Results for crystals that contain germanium: formation energy, longitudinal speed of sound and Debye temperature

The table below lists the formation energy, longitudinal speed of sound and Debye temperature of 16 crystals that contain germanium. I calculated all values with MACE-MPA-0 in MACE 0.3.16.

```
crystal      structure  formation energy (eV/atom)  longitudinal speed of sound (km/s)  elastic Debye temperature (K)
BaSi3GeO9        P-6c2                       −2.81                                 7.3                         564.10
TiGe3As4O2          P1                       −0.60                                 3.2                         215.78
Al2Co9Ge        P4/mmm                       −0.14                                 5.5                         388.76
SiGeSn2O8         Cmmm                       −1.97                                 7.7                         659.27
GeB4                Cm                        0.20                                 8.1                         696.68
Si3Ge2PbC6        P31m                        0.32                                 7.4                         603.39
Ga2In2GeO8        C2/m                       −1.85                                 6.1                         446.39
BaLi2GeSe4       I-42m                       −1.15                                 3.6                         220.29
TaSi3Ge2C2          Cm                        0.13                                 5.2                         368.60
YTaSiGe             Pc                       −0.46                                 5.3                         367.26
BaSrGe2O6        Fm-3m                       −2.26                                 7.0                         598.18
Ir3RuSi3Ge          R3                       −0.50                                 5.8                         395.42
CaSiGe             R3m                       −0.44                                 5.9                         402.10
ZrPtGe2           Pmma                       −0.61                                 4.3                         277.98
TiV2WGe8          C222                       −0.19                                 5.9                         466.50
Si4Ge4Sn3Pb         Cm                        0.13                                 4.2                         239.76
```

Crystals with a higher longitudinal speed of sound mostly have a higher Debye temperature as well. One counterexample is BaSi3GeO9 compared with BaSrGe2O6. Its longitudinal speed of sound is higher (7.3 km/s versus 7.0 km/s), while its Debye temperature is lower (564.10 K versus 598.18 K).

A calculation of this type does not tell me whether a crystal can be made, and some of those listed exist only on paper.